### Crystals of the Cu3Au type: lattice parameter a, transverse speed of sound, Poisson's ratio and elastic constant C11

The table lists the lattice parameter a, transverse speed of sound, Poisson's ratio and elastic constant C11 of 10 crystals of the Cu3Au type, all calculated with PET-OMat-S in UPET 0.3.1.

```
crystal  a (Å)  transverse speed of sound (km/s)  Poisson's ratio  C11 (GPa)
HfAg3     4.24                               1.2           0.4212     110.58
GdTl3     4.82                               1.4           0.2926      64.43
YIn3      4.66                               1.6           0.3397      67.78
ScIn3     4.55                               1.6           0.3520      73.12
LaIn3     4.80                               1.9           0.2762      79.17
Pd3Ru     3.90                               2.5           0.3144     245.20
TaRu3     3.90                               2.9           0.3072     354.16
Co3Rh     3.62                               3.0           0.2072     181.81
VRu3      3.80                               3.4           0.2975     356.65
MnCo3     3.46                               3.9           0.0499     225.28
```

The elastic constant C11 ranged from 64.43 GPa for GdTl3 to 356.65 GPa for VRu3. Where the elastic constant C11 was higher, the lattice parameter a was usually smaller. The tendency did not hold for TaRu3 and Co3Rh. TaRu3 had an elastic constant C11 of 354.16 GPa and a lattice parameter a of 3.90 Å, while Co3Rh had 181.81 GPa and 3.62 Å, so the higher elastic constant C11 came with the larger lattice parameter a. The values for VRu3 and MnCo3 did not follow the tendency either. The elastic constant C11 was 356.65 GPa for VRu3 and 225.28 GPa for MnCo3, so it was higher for VRu3, and yet the lattice parameter a of VRu3, at 3.80 Å, was larger than the 3.46 Å of MnCo3. Of the crystals in the table, 3 contain ruthenium. Their elastic constant C11 averaged 318.67 GPa, whereas the others averaged 114.60 GPa.